We calculated the band gap, density and density of states near the Fermi level of 11 crystals that contain sulfur with r2SCAN in GPAW 26.7.0 and list the results below. The mean atomic mass is not a calculated result but follows directly from the chemical formula.

| crystal | band gap (eV) | mean atomic mass (u) | density (g/cm³) | DOS within 0.2 eV of the Fermi level (states/eV per atom) |
|---|---|---|---|---|
| PtS (zinc blende) | 0.000 | 113.6 | 9.7 | 0.9 |
| CuS (P6_3mc) | 0.000 | 47.8 | 4.6 | 0.8 |
| PtS (wurtzite) | 0.000 | 113.6 | 10.0 | 0.8 |
| Y2NbTe2S (P-3m1) | 0.000 | 93.0 | 6.4 | 0.7 |
| V2SiAs2S2 (P-6m2) | 0.000 | 49.1 | 4.6 | 0.6 |
| TeS3 (R-3c) | 0.000 | 55.9 | 4.3 | 0.6 |
| Fe2S3 (R-3c) | 0.000 | 41.6 | 5.0 | 0.6 |
| HgS (rock salt) | 0.000 | 116.3 | 9.1 | 0.4 |
| Ti2SeS (Imm2) | 0.000 | 51.7 | 5.4 | 0.2 |
| CdPbSeS (P4/mmm) | 0.000 | 107.7 | 7.2 | 0.1 |
| TlCdSbS (R3m) | 0.000 | 117.7 | 6.2 | 0.0 |

Ordered by mean atomic mass, the crystals fall roughly into the same order of density. One departure from this trend concerns TeS3 and Fe2S3. Although the mean atomic mass of TeS3 is higher (55.9 u versus 41.6 u), its density is lower (4.3 g/cm³ versus 5.0 g/cm³). Although the atoms of TeS3 are heavier than those of Fe2S3, TeS3 is the less dense crystal. Density is mean atomic mass over volume per atom, and the volume per atom of TeS3, 21.57 Å³, exceeds that of Fe2S3, 13.78 Å³, enough to outweigh the greater mass. With a mean atomic mass of 116.3 u, HgS nearly matches TlCdSbS at 117.7 u, yet the density differs markedly, 9.1 g/cm³ against 6.2 g/cm³.